I ran PBEsol calculations in VASP 6.6.1 for 8 crystals of space group F-43m. The table gives their formation energy and net spin moment per atom. The mean atomic mass was not calculated. It is read off from the formula of each crystal.

```
crystal    mean atomic mass (u)  formation energy (eV/atom)  net moment per atom (μB)
LiEuHfWO6                    62                     -2.7522                     0.684
KLaTaFeO6                    51                     -2.5242                     0.471
Al4CdCuO8                    29                     -2.4330                     0.071
ZnIn4NiO8                    51                     -1.4194                     0.143
Ti4FeS8                      39                     -1.2366                     0.200
CaZrFe4                      59                      0.0172                     0.901
Co2NiSn                      74                      0.0343                     0.652
ErAg4Re                     131                      0.4268                     0.530
```

- The net spin moment per atom of CaZrFe4 is the largest here, 0.901 μB. The net spin moment per atom of Al4CdCuO8 is the smallest, 0.071 μB.
- Crystals with a larger net spin moment per atom mostly have a higher mean atomic mass as well. It is a tendency, not a strict rule.
- Against this, CaZrFe4 has a larger net spin moment per atom than ErAg4Re (0.901 μB against 0.530 μB). Its mean atomic mass, 59 u, is lower than that of ErAg4Re, 131 u.

One limit applies to the whole list. The calculations do not show whether the crystals can be made, and some are only on paper.